## Crystals that contain sodium: volume per atom, longitudinal speed of sound and density

The table below gives the volume per atom, longitudinal speed of sound and density of 8 crystals that contain sodium, calculated with SevenNet-l3i5+D3(BJ) in SevenNet 0.13.0.

| crystal | structure | volume per atom (Å³) | longitudinal speed of sound (km/s) | density (g/cm³) |
|---|---|---|---|---|
| Na2NbSbO6 | R-3 | 11.9 | 6.7 | 4.989 |
| NaLaSn2O6 | P4/mmm | 13.4 | 6.5 | 6.149 |
| NaSbSe2 | R-3m | 24.9 | 3.7 | 5.047 |
| NaN3 | R-3m | 14.5 | 4.7 | 1.865 |
| NaSn2BiO6 | P4/mmm | 13.3 | 5.9 | 7.075 |
| Na2InH4IO4 | P4/nmm | 14.2 | 3.8 | 3.463 |
| RbNaTa2O6 | P4/mmm | 12.9 | 6.7 | 7.314 |
| Na3Ag2Cl5 | C2/m | 21.5 | 3.8 | 3.563 |

The longitudinal speeds of sound and volumes per atom broadly run in opposite directions: crystals with a higher longitudinal speed of sound mostly show a smaller volume per atom. NaLaSn2O6 is an exception: its longitudinal speed of sound is higher than that of NaSn2BiO6 (6.5 km/s against 5.9 km/s), yet its volume per atom is larger (13.4 Å³ against 13.3 Å³). Of the crystals listed, 5 contain oxygen. Their mean longitudinal speed of sound is 5.9 km/s, compared with 4.1 km/s for the others.